## Computed volume per atom and density for crystals of space group P3m1 that contain carbon

For 13 crystals of space group P3m1 that contain carbon, the table gives volume per atom and density as calculated with PBEsol in VASP. Only the formula is needed for the mean atomic mass, so this column is not a calculated result.

| crystal | mean atomic mass (u) | volume per atom (Å³) | density (g/cm³) |
|---|---|---|---|
| Si2Sn5C | 83 | 26.02 | 5.28 |
| SiSnPbC | 92 | 20.87 | 7.28 |
| MoGeSnC | 75 | 17.98 | 6.91 |
| TiPb2C3 | 83 | 16.10 | 8.57 |
| Si2GeSnC2 | 45 | 15.36 | 4.89 |
| TiSn2C3 | 54 | 14.28 | 6.23 |
| NbSi4Ge2C3 | 39 | 13.67 | 4.70 |
| Hf2Si6GeC7 | 43 | 12.57 | 5.63 |
| Si5GeSnC5 | 33 | 12.54 | 4.32 |
| Ti5TaAl2C4 | 44 | 12.53 | 5.77 |
| Ti2NbSiC4 | 33 | 12.44 | 4.42 |
| Si4SnC5 | 29 | 11.40 | 4.24 |
| Ti3Ta2NbC6 | 56 | 10.47 | 8.86 |

A tendency is clear: where the mean atomic mass is higher, the volume per atom is mostly larger too. Against the trend, the volume per atom of Ti3Ta2NbC6 (10.47 Å³) is smaller than that of NbSi4Ge2C3 (13.67 Å³), even though the mean atomic mass of Ti3Ta2NbC6 is higher, 56 u against 39 u. Si2Sn5C shows the largest volume per atom here (26.02 Å³), Ti3Ta2NbC6 the smallest (10.47 Å³).